Listed: minimum optical phonon frequency, formation energy, mean nearest-neighbour distance and minimum direct gap of 6 crystals of two elements. All values were calculated with PBEsol in GPAW.

```
crystal,structure,min. optical phonon at Γ (cm⁻¹),formation energy (eV/atom),mean nearest-neighbour distance (Å),minimum direct gap (eV)
HfO2,fluorite,258.4,-3.50,2.1854,3.69
ZnS,P6_3mc,55.2,-0.83,2.3180,2.12
BaO2,I4/mmm,163.9,-1.94,1.8690,2.04
AgI,wurtzite,20.1,-0.35,2.8009,1.23
Mg3As2,P-3m1,108.4,-0.60,2.6650,0.91
ZrSe2,P4_2/nmc,-43.5,-1.11,2.6718,0.45
```

The mean nearest-neighbour distance and the minimum optical phonon frequency tend to move in opposite directions. HfO2 and BaO2 run against this. HfO2 has the larger mean nearest-neighbour distance (2.1854 Å against 1.8690 Å), but its minimum optical phonon frequency, 258.4 cm⁻¹, is higher than the 163.9 cm⁻¹ of BaO2. Of all entries, the minimum optical phonon frequency is highest for HfO2, at 258.4 cm⁻¹, and lowest for ZrSe2, at -43.5 cm⁻¹. The mean nearest-neighbour distance of Mg3As2 (2.6650 Å) is close to that of ZrSe2 (2.6718 Å). Their minimum optical phonon frequencies, 108.4 cm⁻¹ and -43.5 cm⁻¹, differ clearly. Imaginary phonon frequencies are recorded in the table with a negative sign. Any such entry shows that the structure is not stable in this form.